For 9 crystals of two elements, elastic constant C13 and formation energy were calculated with PET-OMat-S in UPET 0.3.1 and are tabulated below.

```
crystal  structure  C13 (GPa)  formation energy (eV/atom)
SrSi2    CdI2 type         24                       -0.36
Mg3As2       P-3m1         30                       -0.59
ZrAl8       I4/mmm         52                       -0.12
HfAl        P4/mmm         74                       -0.35
Ag4Pt         R-3m         74                       -0.02
HfAg3     P6_3/mmc         81                        0.13
Co3Ge2       P-6m2        103                       -0.10
Fe4W          I4/m        118                        0.11
NiPd        P4/mmm        155                        0.02
```

The formation energy spans from -0.59 eV/atom for Mg3As2 to 0.13 eV/atom for HfAg3. Broadly, a crystal with a higher formation energy also has a higher elastic constant C13. An exception: HfAg3 has the higher formation energy (0.13 eV/atom against 0.02 eV/atom for NiPd) but a lower elastic constant C13 (81 GPa against 155 GPa).